Here we turn to 12 carbon vacancies. Their defect formation energy, outward shift of the neighbours and maximum shift of a host atom, as listed in the table, come from calculations with PET-MAD-S 1.6 performed in UPET.

| crystal | crystal structure | defect | defect formation energy (eV) | mean outward shift of neighbours (Å) | max. shift of a host atom (Å) |
|---|---|---|---|---|---|
| ZrTaC2 | R-3m | C vacancy, cell of 27 atoms | 1.216 | 0.10 | 0.1 |
| HfC | rock salt | C vacancy, cell of 31 atoms | 1.394 | 0.10 | 0.1 |
| Ti3WC4 | R-3m | C vacancy (next to 6 Ti), cell of 31 atoms | 1.002 | 0.10 | 0.1 |
| ZrVC2 | P4/mmm | C vacancy (next to 2 V and 4 Zr), +1.5% biaxial strain in the (001) plane, cell of 31 atoms | 0.682 | 0.09 | 0.2 |
| SiC | P6_3mc | C vacancy (site 1 of 3), cell of 47 atoms | 3.748 | 0.07 | 0.1 |
| Zr2Hf2CN3 | R-3m | C vacancy, cell of 31 atoms | 1.925 | 0.06 | 0.1 |
| TiVRuC | P-3m1 | C vacancy (next to 6 V), cell of 31 atoms | 1.934 | 0.05 | 0.1 |
| TiSiGeC | P3m1 | C vacancy, cell of 35 atoms | 0.292 | 0.02 | 0.6 |
| Ta6C2N | P312 | C vacancy (site 2 of 2), cell of 26 atoms | 2.516 | 0.00 | 0.0 |
| Si2Ge3C | Imm2 | C vacancy, cell of 29 atoms | 0.045 | 0.00 | 0.3 |
| MoSi3C4 | P3m1 | C vacancy (site 3 of 4), cell of 31 atoms | 0.747 | −0.14 | 0.2 |
| TaSi4C5 | P3m1 | C vacancy (site 1 of 5), cell of 39 atoms | 1.193 | −0.16 | 0.2 |

Within this set, the C vacancy in SiC shows the highest defect formation energy and the C vacancy in Si2Ge3C the lowest. A larger maximum shift of a host atom generally goes along with a lower defect formation energy in this table. A comparison of the C vacancy in SiC with the C vacancy in Ta6C2N runs the other way. With 0.1 Å against 0.0 Å, the maximum shift of a host atom of the C vacancy in SiC is larger, while its defect formation energy, 3.748 eV against 2.516 eV, is higher.